# Net spin moment per atom, volume per atom and band gap on the k-point mesh of crystals that contain silicon

We calculated the net spin moment per atom, volume per atom and band gap on the k-point mesh of 11 crystals that contain silicon with PBE+U, running the calculations in VASP. The table gathers the results. Gaps under 0.1 eV are given as zero. The mean atomic mass was not calculated in the usual sense. You can get it from the formula alone.

\begin{tabular}{lrrrrr}
\hline
crystal & structure & net moment per atom (μB) & volume per atom (Å³) & gap on the k-point mesh (eV) & mean atomic mass (u) \\
\hline
SrEuSiS4 & P2\_1/m & 1.000 & 24.83 & 2.01 & 57 \\
Gd2Lu3Si3 & P6\_3/mcm & 1.859 & 24.04 & 0.00 & 115 \\
Eu2Zn3Si & Pmc2\_1 & 2.396 & 22.35 & 0.00 & 88 \\
GdRe4Si2 & P4\_2/mnm & 1.013 & 16.30 & 0.00 & 137 \\
CsVSi2O6 & Pmn2\_1 & 0.200 & 15.98 & 2.05 & 34 \\
Eu4MgSi2N6 & Fddd & 2.154 & 15.48 & 0.86 & 59 \\
EuRh6Si4 & P-6m2 & 0.633 & 14.93 & 0.00 & 80 \\
SrCoSi2O6 & C2/c & 0.300 & 11.95 & 2.77 & 30 \\
Mg2NiSi2O7 & P-42\_1m & 0.000 & 11.91 & 3.57 & 23 \\
CrNiSiO5 & C2/c & 0.500 & 11.06 & 0.58 & 27 \\
Li5Mn3Si2O10 & P1 & 0.200 & 9.08 & 1.14 & 21 \\
\hline
\end{tabular}

For net spin moment per atom, the table runs from 0.000 μB for Mg2NiSi2O7 up to 2.396 μB for Eu2Zn3Si. A crystal with a higher mean atomic mass will, more often than not, also have a larger net spin moment per atom. Not every pair follows this rule. GdRe4Si2 has a higher mean atomic mass than Eu2Zn3Si (137 u against 88 u), yet its net spin moment per atom is smaller: 1.013 μB against 2.396 μB. Splitting the table helps here. Crystals that contain oxygen, 5 in all, average 0.240 μB in net spin moment per atom, and the rest average 1.509 μB.